## Density of states near the Fermi level and work function for a set of films that contain copper

All density of states near the Fermi level and work function values in the following table come from PBE+D3 calculations in CP2K 2026.2. The table covers 6 films that contain copper. For the structures themselves I relied on a prior relaxation with PBEsol.

```
crystal            crystal structure                     film  DOS within 0.2 eV of the Fermi level (states/eV per atom)  work function (eV)
LaCuSb2(100)                  P4/nmm                    6.5 Å                                                        0.5               3.988
Al2Cu(010)                      Cmcm                   17.5 Å                                                        0.3               4.378
CuAu3Sn4(100)                   C2/m                   16.1 Å                                                        0.4               4.600
Cu3Au(111)                         –  11 Å, Cu at the surface                                                        0.4               4.966
CuS2(001)                       Pa-3                    8.6 Å                                                        0.6               5.055
Mg3Zn2CuO6(10-10)                  –  10 Å, Cu at the surface                                                        0.4               5.920
```

Among these crystals, knowing the work function tells me little about the density of states near the Fermi level. No crystal in the table has a density of states near the Fermi level above that of CuS2(001) (0.6 states/eV per atom) or below that of Al2Cu(010) (0.3 states/eV per atom).